# Surface energy, maximum atomic spin moment and work function for films with (001) faces

We calculated the surface energy, maximum atomic spin moment and work function of 8 films with (001) faces with PBE, using VASP 6.6.1. The values are collected below.

```
crystal        crystal structure    film  surface energy (J/m²)  max. spin moment of an atom (μB)  work function (eV)
MnO2(001)                 rutile   5.8 Å                  1.426                               2.9                 5.8
TiFe2O5(001)                Cmcm  15.2 Å                  0.670                               4.0                 5.1
NiPd(001)                   Pmmn  21.6 Å                  1.560                               0.9                 4.6
Cr2NiTe4(001)               C2/m  17.9 Å                  0.849                               3.2                 4.6
MnS(001)               rock salt  20.4 Å                  0.325                               4.2                 4.1
Fe2Co3(001)               I4/mmm   7.1 Å                  2.365                               2.6                 4.0
GdN(001)               rock salt  10.0 Å                  0.857                               6.8                 2.6
EuS(001)               rock salt  11.7 Å                  0.470                               6.6                 2.5
```

GdN(001) has the largest maximum atomic spin moment, at 6.8 μB. NiPd(001) has the smallest, at 0.9 μB. The surface energy and the maximum atomic spin moment tend to move in opposite directions: where the surface energy is higher, the maximum atomic spin moment is usually smaller. The tendency does not hold for GdN(001) and TiFe2O5(001). With a surface energy of 0.857 J/m² against 0.670 J/m², GdN(001) still has a maximum atomic spin moment of 6.8 μB, which is larger than the 4.0 μB of TiFe2O5(001). Similar surface energies do not imply similar maximum atomic spin moments: Cr2NiTe4(001) and GdN(001) have surface energies of 0.849 J/m² and 0.857 J/m² but maximum atomic spin moments of 3.2 μB and 6.8 μB.